The table below lists the distance to the site's neighbours, change in volume per atom and substitution energy of 15 point defects in crystals that contain silicon. All values were calculated with PET-OMAD-S using UPET.

```
crystal     crystal structure                                                               defect  mean distance to neighbours (Å)  change in volume (%)  substitution energy (eV)
WMoSi4C6                 P3m1                                           Bi-doped, cell of 48 atoms                           2.1576                  2.50                       4.8
Si3C                    P-4m2  As-doped, +1.2% biaxial strain in the (001) plane, cell of 32 atoms                           2.1303                  0.05                       1.2
MoSi3C4                  P3m1                                           Al-doped, cell of 32 atoms                           1.9772                  1.22                       1.2
Si5Ge4Sn                 Imm2                                            S-doped, cell of 50 atoms                           2.4980                  0.37                       1.1
CaAl8Au4Si               P4mm                                           Ag-doped, cell of 28 atoms                           2.5782                  0.21                       1.1
WSi2                   I4/mmm                                           Zn-doped, cell of 48 atoms                           2.6258                  0.25                       0.9
MoSiC2                   P3m1                                           Al-doped, cell of 32 atoms                           2.0038                  1.07                       0.7
SiGe2                   I-4m2                                           Sb-doped, cell of 30 atoms                           2.6271                  1.88                       0.7
Si5Ge3                     Pm                                           Al-doped, cell of 32 atoms                           2.4326                  0.87                       0.4
RuSi                CsCl type                                           Ga-doped, cell of 32 atoms                           2.5621                  0.38                       0.4
SiGe4Sn                  P3m1                                           In-doped, cell of 24 atoms                           2.5652                 -0.35                       0.3
CoNiSi4                  R-3m                                           Ga-doped, cell of 24 atoms                           2.3664                  0.76                       0.3
ZrSiS                  P4/nmm  Hf-doped, −2.4% biaxial strain in the (001) plane, cell of 24 atoms                           2.6999                 -0.20                       0.2
SiGe7                     R3m                                           Al-doped, cell of 32 atoms                           2.4329                  0.19                       0.2
Si2GeC                   P3m1                                            B-doped, cell of 32 atoms                           2.0296                  1.34                      -0.5
```

No clear connection between the substitution energy and the change in volume per atom can be seen among the crystals listed. Among the crystals, 3 contain molybdenum. Their mean substitution energy is 2.2 eV, against 0.5 eV for the other crystals.

Each defect is neutral, and its energy is calculated for an exchange of atoms with the pure elements.